The table below lists the change in volume per atom, substitution energy and distance to the site's neighbours of 9 point defects in crystals that contain caesium, all of which were calculated with PET-MAD-S 1.6 in UPET.

```
crystal,crystal structure,defect,change in volume (%),substitution energy (eV),mean distance to neighbours (Å)
CsRbPtI6,F-43m,"Ba-doped, cell of 36 atoms",-1.139,-2.4,3.895
Cs2TeI6,Fm-3m,"Se-doped, cell of 36 atoms",-1.392,1.1,2.842
CsGaRe2O6,P4/mmm,"Sb-doped, cell of 30 atoms",4.376,1.3,2.200
Cs2SiSe4,C2/m,"Ga-doped, cell of 28 atoms",0.016,0.5,2.415
Cs2SeBr6,Fm-3m,"Ca-doped, cell of 36 atoms",-0.503,-0.8,3.682
Cs2P3,Fmmm,"K-doped, cell of 30 atoms",-1.353,0.2,3.521
CsBi2,cubic Laves,"Pb-doped, cell of 24 atoms",0.762,0.1,3.437
Cs2SnI6,Fm-3m,"Bi-doped, cell of 36 atoms",1.184,0.3,3.085
Cs2LiIrC6N6,Fm-3m,"Rb-doped, cell of 32 atoms",-0.437,0.4,3.834
```

As the distance to the site's neighbours becomes larger, the substitution energy generally becomes lower, though a few crystals may depart from this pattern. This tendency does not hold everywhere. Rb-doped Cs2LiIrC6N6 has a larger distance to the site's neighbours than Pb-doped CsBi2 (3.834 Å against 3.437 Å), yet its substitution energy of 0.4 eV is higher than the 0.1 eV of Pb-doped CsBi2. Ba-doped CsRbPtI6 and Rb-doped Cs2LiIrC6N6 have almost the same distance to the site's neighbours (3.895 Å and 3.834 Å), yet their substitution energy differs clearly, at -2.4 eV and 0.4 eV. The substitution energy ranges from -2.4 eV for Ba-doped CsRbPtI6 up to 1.3 eV for Sb-doped CsGaRe2O6. Defect energies are reported for neutral defects, with atoms exchanged against the pure elements.